### Computed values: minimum optical phonon frequency, density, volume per atom and maximum zone-centre phonon frequency without LO shift of crystals that contain silicon

The table covers 14 crystals that contain silicon. Its columns give the minimum optical phonon frequency, density, volume per atom and maximum zone-centre phonon frequency without LO shift. Every value comes from a calculation with SevenNet-l3i5 in SevenNet.

| crystal | structure | min. optical phonon at Γ (cm⁻¹) | density (g/cm³) | volume per atom (Å³) | max. phonon at Γ, no LO shift (cm⁻¹) |
|---|---|---|---|---|---|
| FeNi2Si | Heusler | 138.2 | 7.28 | 11.48 | 235.2 |
| MnRu2Si | Heusler | 158.1 | 9.11 | 12.99 | 300.6 |
| TiCo6SiGe5 | P6mm | −53.9 | 7.91 | 12.80 | 343.8 |
| PtSi4 | Ccce | 81.0 | 6.48 | 15.75 | 349.3 |
| Fe2Si | P-3m1 | 153.8 | 7.18 | 10.78 | 350.8 |
| PtIrSiGe | Pm | 35.3 | 12.86 | 15.76 | 362.2 |
| TaW3Si6Ge2 | C2/m | 78.0 | 10.05 | 14.40 | 419.3 |
| ZrSiS4 | Cmmm | −94.4 | 3.33 | 20.56 | 435.4 |
| Co2NiMoSi8 | R3m | 77.9 | 5.08 | 13.54 | 440.5 |
| VSiC2 | P6_3mc | 92.3 | 3.95 | 10.83 | 752.5 |
| HfSi4C5 | I-4 | 154.5 | 5.16 | 11.28 | 764.2 |
| Sr2Si2GeO8 | P4bm | −57.1 | 4.05 | 13.62 | 1030.4 |
| YTaSi2O8 | I-4m2 | 118.8 | 5.55 | 11.32 | 1036.1 |
| Si3CO8 | P3 | −93.6 | 2.28 | 13.63 | 1250.5 |

The density tends to fall as the maximum zone-centre phonon frequency without LO shift rises. It is mostly lower where the maximum zone-centre phonon frequency without LO shift is higher. Check YTaSi2O8 and ZrSiS4 for yourself. YTaSi2O8 has the higher maximum zone-centre phonon frequency without LO shift (1036.1 cm⁻¹, against 435.4 cm⁻¹ for ZrSiS4), yet its density (5.55 g/cm³) is higher than that of ZrSiS4 (3.33 g/cm³).

PtIrSiGe and FeNi2Si form another exception. PtIrSiGe has the higher maximum zone-centre phonon frequency without LO shift, 362.2 cm⁻¹ against 235.2 cm⁻¹. Its density is nonetheless higher, 12.86 g/cm³ against 7.28 g/cm³. Split the table in two. The 3 crystals that contain carbon average 3.80 g/cm³ in density. The others average 7.17 g/cm³. The phonon table lists imaginary frequencies as negative numbers. Any such value means the structure is not stable in this arrangement.